## Change in volume per atom, distance to the site's neighbours and maximum atomic spin moment of point defects in crystals that contain magnesium

The table lists the change in volume per atom, distance to the site's neighbours and maximum atomic spin moment of 13 point defects in crystals that contain magnesium, calculated with LDA in VASP 6.6.1.

```
crystal    crystal structure                      defect  change in volume (%)  mean distance to neighbours (Å)  max. spin moment of an atom (μB)
MgZnSi2O6                 R3  Sb-doped, cell of 40 atoms                   4.2                             2.08                             0.229
MgZnSe2                  R3m  Bi-doped, cell of 28 atoms                   2.3                             2.71                             0.299
Mg2Zn3O5                  Cm  Ag-doped, cell of 30 atoms                   1.8                             2.17                             0.286
Mg3SeS2                 P3m1  As-doped, cell of 24 atoms                   1.7                             2.57                             0.307
MgGeN2                Pna2_1                     6.25% C                   1.1                             2.02                             0.333
Mg2TiO4               P4_122   N-doped, cell of 28 atoms                   0.9                             2.06                             0.472
Mg4CdCuO6               P2/m                     4.17% N                   0.2                             2.11                             0.655
MgZn2O3                   Cm  Cu-doped, cell of 36 atoms                  -0.2                             1.96                             0.558
Mg3Zn2O5                C2/m  Cu-doped, cell of 30 atoms                  -0.3                             2.11                             0.574
Mg5Te3Se2               R-3m  Mn-doped, cell of 30 atoms                  -0.6                             2.77                             4.138
Mg3Zn5O8                Amm2                      20% Ni                  -0.9                             1.92                             1.466
MgCdTe2               P4/mmm   V-doped, cell of 32 atoms                  -1.2                             2.78                             1.980
MgZnCd2O4               P3m1  Cu-doped, cell of 32 atoms                  -2.3                             1.95                             0.588
```

The change in volume per atom mostly falls as the maximum atomic spin moment rises: a larger maximum atomic spin moment tends to come with a smaller change in volume per atom. The trend fails for Mn-doped Mg5Te3Se2 against Cu-doped MgZnCd2O4. With the larger maximum atomic spin moment (4.138 μB against 0.588 μB), Mn-doped Mg5Te3Se2 has the larger change in volume per atom (-0.6 % against -2.3 %).

Mg4CdCuO6 with 4.17% N and Cu-doped Mg3Zn2O5 likewise run against the trend, since the maximum atomic spin moment of Mg4CdCuO6 with 4.17% N is larger, 0.655 μB compared with 0.574 μB, while its change in volume per atom is larger, 0.2 % compared with -0.3 %. The largest maximum atomic spin moment belongs to Mn-doped Mg5Te3Se2 (4.138 μB), the smallest to Sb-doped MgZnSi2O6 (0.229 μB).